The table below lists the calculated formation energy and volume per atom of 10 crystals of 5 elements. All values were obtained with AM05 in SIESTA 5.4.2.

```
crystal	structure	formation energy (eV/atom)	volume per atom (Å³)
BaSrTiNbO6	F-43m	-3.1546	12.82
ZrTiWMoO8	Pm	-2.4656	11.45
KLaZrTiO6	I-4	-3.2591	12.73
HfSiGe3SnN8	Pm	-0.4233	13.41
In2CuAgSe2S2	C2	-0.3943	24.58
TiRuWMoO8	Pm	-2.0085	10.77
SrLi2TaNbO7	I4mm	-2.7963	11.89
Al2GaInTe2Se2	C2	-0.3167	26.84
ZrHfTiSiSe8	I-4	-0.8974	22.08
Al2GaIn5Sb2P6	Pm	-0.1842	26.02
```

Among these crystals, Al2GaInTe2Se2 has the largest volume per atom (26.84 Å³), while TiRuWMoO8 has the smallest (10.77 Å³). When the crystals are compared pairwise, the one with the larger volume per atom mostly has the higher formation energy too. Not every pair follows the rule. For BaSrTiNbO6 the volume per atom is 12.82 Å³ and for TiRuWMoO8 it is 10.77 Å³, yet the formation energy of BaSrTiNbO6 (-3.1546 eV/atom) is lower than that of TiRuWMoO8 (-2.0085 eV/atom). The mean volume per atom is 13.59 Å³ for the crystals outside the group of 3 that contain indium, and 25.81 Å³ within that group.

Not every crystal considered here is necessarily one that can be made. The calculations do not decide this, and some of the structures exist only on paper.